The density of states near the Fermi level and density of 15 crystals that contain tungsten follow. They were calculated with GPAW, using PBE. The mean atomic mass is not a calculated result. It follows from the formula.

```
crystal     structure  DOS within 0.2 eV of the Fermi level (states/eV per atom)  density (g/cm³)  mean atomic mass (u)
ZrTi2WSi4          Pm                                                       0.54              6.5                  60.4
WSi2C3           Imm2                                                       0.47              6.7                  46.0
TaWTe8           P422                                                       0.37              7.6                 138.6
WMoSi2Ge2      P4/mmm                                                       0.16              9.2                  80.2
Zr2WC3         I4/mmm                                                       0.37              9.3                  67.1
TaGa6W           C2/m                                                       0.44             10.2                  97.9
VWGe2            Pmm2                                                       0.74             10.3                  95.0
TiAlW2         P4/mmm                                                       0.69             11.5                 110.6
TiW              Cmme                                                       1.38             11.6                 115.9
WP          rock salt                                                       1.05             11.6                 107.4
WSi           WC type                                                       0.33             11.7                 106.0
TaWCN            P3m1                                                       0.30             15.0                  97.7
AlW6Si           Pm-3                                                       0.45             15.7                 144.8
NbW3       Cu3Au type                                                       1.48             15.8                 161.1
AgW3             Cmmm                                                       0.65             16.6                 164.8
```

The highest density belongs to AgW3, at 16.6 g/cm³. The lowest density belongs to ZrTi2WSi4, at 6.5 g/cm³. The mean atomic mass and the density tend to rise together. A higher mean atomic mass usually comes with a higher density. An exception: TaWTe8 has a higher mean atomic mass than TaWCN (138.6 u against 97.7 u). Its density is lower all the same (7.6 g/cm³ against 15.0 g/cm³). TaWTe8 is less dense than TaWCN because its atoms take up more room. The volumes per atom are 30.1 Å³ and 10.8 Å³. This more than offsets the heavier atoms of TaWTe8. Expect PBE volumes to be slightly large and densities slightly low compared with measurement.